This covers 15 crystals of two elements. For each one the table gives elastic constant C44, bulk modulus, minimum optical phonon frequency and mean nearest-neighbour distance, calculated with MACE-MPA-0 in MACE 0.3.16.

```
crystal,structure,C44 (GPa),bulk modulus (GPa),min. optical phonon at Γ (cm⁻¹),mean nearest-neighbour distance (Å)
W2P3,P-6m2,64.5,225.40,85.1,2.345
Ru3Ge,P6_3/mmc,41.2,273.22,-65.1,2.671
V7Pt,Im-3m,59.8,209.67,105.5,2.603
FePd4,R-3m,48.4,152.62,56.8,2.683
NiBi2,P31m,9.2,43.74,41.0,2.675
Th2Cu,I4/mcm,27.6,66.01,40.9,3.044
PdTe2,Pa-3,21.2,57.13,41.9,2.771
TaPt2,I4/mmm,92.8,260.69,114.4,2.758
CdCo,P6/mmm,23.2,86.18,-58.5,2.628
CuIr,P-3m1,66.5,230.55,43.3,2.615
Al3Fe4,I4/mmm,105.4,126.12,124.0,2.501
BiSb7,R3m,15.5,35.36,39.0,2.944
AuSn,NiAs type,16.5,73.34,46.1,2.868
RuO2,rutile,82.9,226.80,136.2,1.978
Li2S,antifluorite,32.9,38.33,303.3,2.481
```

There is a rough trend. A higher bulk modulus mostly comes with a higher elastic constant C44. The trend breaks for Ru3Ge and Al3Fe4. Their bulk moduli are 273.22 GPa and 126.12 GPa, their elastic constants C44 41.2 GPa and 105.4 GPa. So Ru3Ge has the higher bulk modulus but a lower elastic constant C44.

AuSn does not follow the tendency either, compared with Li2S. Its bulk modulus is higher, at 73.34 GPa against 38.33 GPa. Its elastic constant C44 is lower, though, at 16.5 GPa against 32.9 GPa. For bulk modulus, Ru3Ge is at the top with 273.22 GPa. BiSb7 is at the bottom with 35.36 GPa. About the phonon table: negative frequencies there are really imaginary frequencies. They show that this form of the structure is not stable.